Table of volume per atom, formation energy, effective hole mass and density for 9 crystals that contain selenium. The calculations were done in the unnamed plane-wave code with PBE+D3(BJ).

| crystal | structure | volume per atom (Å³) | formation energy (eV/atom) | hole mass (mₑ) | density (g/cm³) |
|---|---|---|---|---|---|
| W2MoSe2S4 | Cm | 18.277 | -0.8430 | 0.732 | 7.569 |
| WSeS | P-3m1 | 18.611 | -0.7511 | 0.750 | 8.770 |
| W2TeSe3 | P-6m2 | 20.888 | -0.4158 | 0.602 | 9.701 |
| WTeSe | P6_3mc | 21.921 | -0.2906 | 0.954 | 9.858 |
| As2SeSCl2 | P2_1/m | 22.908 | -0.4477 | 1.123 | 4.008 |
| Hf2Sn2Se3S5 | Cm | 23.517 | -1.0175 | 0.599 | 5.835 |
| Nb2Se3SBr4 | Cm | 24.736 | -0.9094 | 1.632 | 5.199 |
| GaInSe2 | P-3m1 | 26.929 | -0.4927 | 0.143 | 5.280 |
| Al2TeSe | P-6m2 | 27.496 | -0.4402 | 0.330 | 3.933 |

Roughly speaking, density runs against volume per atom: a larger volume per atom mostly goes with a lower density. Not every pair follows it. For WTeSe the volume per atom is 21.921 Å³ and for W2MoSe2S4 it is 18.277 Å³, but the density of WTeSe (9.858 g/cm³) is higher than that of W2MoSe2S4 (7.569 g/cm³). Although the atoms of WTeSe take up more room than those of W2MoSe2S4, WTeSe is the denser one. Its mean atomic mass is 130.14 u compared with 83.31 u, and that more than makes up for the larger volume. The volume per atom of Al2TeSe is largest in the table at 27.496 Å³, while that of W2MoSe2S4 is smallest at 18.277 Å³.